Ionisation energy and electron affinity across sheets that contain tin

This data set contains 8 sheets that contain tin. For each, GPAW with PBEsol+D3(BJ) provides the calculated ionisation energy and electron affinity. Before these calculations, we relax all crystal structures with PBE+D3(BJ).

```
crystal           form  ionisation energy (eV)  electron affinity (eV)
SnS2          2 layers                   6.618                    5.24
Sn2SeS3       2 layers                   6.277                    5.40
SnSeS     single layer                   6.045                    5.13
SnSe2     single layer                   5.995                    5.28
GeSn2Se6  single layer                   5.813                    5.50
BaSnF4        2 layers                   5.607                    2.27
GeSnSe4       2 layers                   5.551                    5.50
SnO           2 layers                   4.440                    3.49
```

The ionisation energy ranges from 4.440 eV for SnO to 6.618 eV for SnS2. Across these crystals, the ionisation energy and the electron affinity do not relate in any obvious pattern. The mean ionisation energy is 6.313 eV among the 3 crystals that contain sulfur and 5.481 eV among the others.